**Point defects in crystals that contain oxygen, gap between filled and empty levels and defect formation energy**

The table lists gap between filled and empty levels and defect formation energy for 7 point defects in crystals that contain oxygen, all computed with PBEsol in Quantum ESPRESSO.

```
crystal    crystal structure                                                                          defect  gap between filled and empty levels (eV)  defect formation energy (eV)
LiTa2AgO6                 R3                                      Ta vacancy (site 1 of 2), cell of 39 atoms                                     0.000                          12.9
GaInO3                   R3c                                             Ga-on-In antisite, cell of 40 atoms                                     1.659                          −0.5
BaSb2O6                P-31m                                                    Sb vacancy, cell of 26 atoms                                     0.316                          13.3
ZrHfGe2O8                I-4                               Hf-on-Ge antisite (site 2 of 2), cell of 24 atoms                                     4.206                          −4.9
BaSnO3      cubic perovskite                                               Li interstitial, cell of 36 atoms                                     0.000                           0.3
AlInCu2O4              P-3m1                                                    Cu vacancy, cell of 31 atoms                                     0.000                           1.2
BaSrO2                  C2/m  Sr-on-Ba antisite, −3.6% biaxial strain in the (11-20) plane, cell of 36 atoms                                     2.284                          −0.6
```

The defect formation energy and the gap between filled and empty levels tend to move in opposite directions: higher defect formation energy, smaller gap between filled and empty levels. The Sb vacancy in BaSb2O6 breaks the pattern relative to the Li interstitial in BaSnO3, with a higher defect formation energy (13.3 eV vs 0.3 eV) but a larger gap between filled and empty levels (0.316 eV vs 0.000 eV). Energies refer to neutral defects, and the pure elements serve as the reservoir for exchanged atoms.